Data set: maximum zone-centre phonon frequency without LO shift, mean nearest-neighbour distance and density of crystals that contain vanadium

For 14 crystals that contain vanadium, we report the maximum zone-centre phonon frequency without LO shift, mean nearest-neighbour distance and density as obtained from calculations with PBEsol, run in the unnamed code.

```json
[
  {"crystal": "TiVSi4", "structure": "F222", "max. phonon at Γ, no LO shift (cm⁻¹)": 470, "mean nearest-neighbour distance (Å)": 2.48, "density (g/cm³)": 4.47},
  {"crystal": "YScV2O8", "structure": "I-4", "max. phonon at Γ, no LO shift (cm⁻¹)": 826, "mean nearest-neighbour distance (Å)": 1.81, "density (g/cm³)": 4.60},
  {"crystal": "ScVN2", "structure": "R-3m", "max. phonon at Γ, no LO shift (cm⁻¹)": 652, "mean nearest-neighbour distance (Å)": 2.10, "density (g/cm³)": 5.39},
  {"crystal": "VGe2Sn", "structure": "Pmm2", "max. phonon at Γ, no LO shift (cm⁻¹)": 327, "mean nearest-neighbour distance (Å)": 2.56, "density (g/cm³)": 5.84},
  {"crystal": "NbVCS", "structure": "R3m", "max. phonon at Γ, no LO shift (cm⁻¹)": 676, "mean nearest-neighbour distance (Å)": 2.20, "density (g/cm³)": 6.31},
  {"crystal": "VMoSiC", "structure": "P3m1", "max. phonon at Γ, no LO shift (cm⁻¹)": 653, "mean nearest-neighbour distance (Å)": 2.22, "density (g/cm³)": 6.65},
  {"crystal": "VPdSi", "structure": "P4/nmm", "max. phonon at Γ, no LO shift (cm⁻¹)": 481, "mean nearest-neighbour distance (Å)": 2.50, "density (g/cm³)": 7.30},
  {"crystal": "Nb4V2C3", "structure": "P-3m1", "max. phonon at Γ, no LO shift (cm⁻¹)": 658, "mean nearest-neighbour distance (Å)": 2.11, "density (g/cm³)": 7.35},
  {"crystal": "VMoN2", "structure": "P-6m2", "max. phonon at Γ, no LO shift (cm⁻¹)": 640, "mean nearest-neighbour distance (Å)": 2.09, "density (g/cm³)": 7.94},
  {"crystal": "TaVO4", "structure": "P-4m2", "max. phonon at Γ, no LO shift (cm⁻¹)": 695, "mean nearest-neighbour distance (Å)": 1.98, "density (g/cm³)": 8.36},
  {"crystal": "VTl2CS", "structure": "P-6m2", "max. phonon at Γ, no LO shift (cm⁻¹)": 471, "mean nearest-neighbour distance (Å)": 2.45, "density (g/cm³)": 8.63},
  {"crystal": "TaNbVN3", "structure": "P-6", "max. phonon at Γ, no LO shift (cm⁻¹)": 708, "mean nearest-neighbour distance (Å)": 2.05, "density (g/cm³)": 9.70},
  {"crystal": "TaVC", "structure": "P3m1", "max. phonon at Γ, no LO shift (cm⁻¹)": 670, "mean nearest-neighbour distance (Å)": 2.08, "density (g/cm³)": 11.09},
  {"crystal": "VRh3", "structure": "Cu3Au type", "max. phonon at Γ, no LO shift (cm⁻¹)": 234, "mean nearest-neighbour distance (Å)": 2.66, "density (g/cm³)": 11.28}
]
```

The maximum zone-centre phonon frequencies without LO shift and mean nearest-neighbour distances in the table broadly move in opposite directions, so that a crystal with a higher maximum zone-centre phonon frequency without LO shift usually has a smaller mean nearest-neighbour distance. Set against VMoN2, NbVCS breaks the pattern: with 676 cm⁻¹ its maximum zone-centre phonon frequency without LO shift is higher than the 640 cm⁻¹ of VMoN2, but with 2.20 Å its mean nearest-neighbour distance is larger than the 2.09 Å of VMoN2. Among the crystals listed, the highest maximum zone-centre phonon frequency without LO shift belongs to YScV2O8 (826 cm⁻¹) and the lowest maximum zone-centre phonon frequency without LO shift to VRh3 (234 cm⁻¹).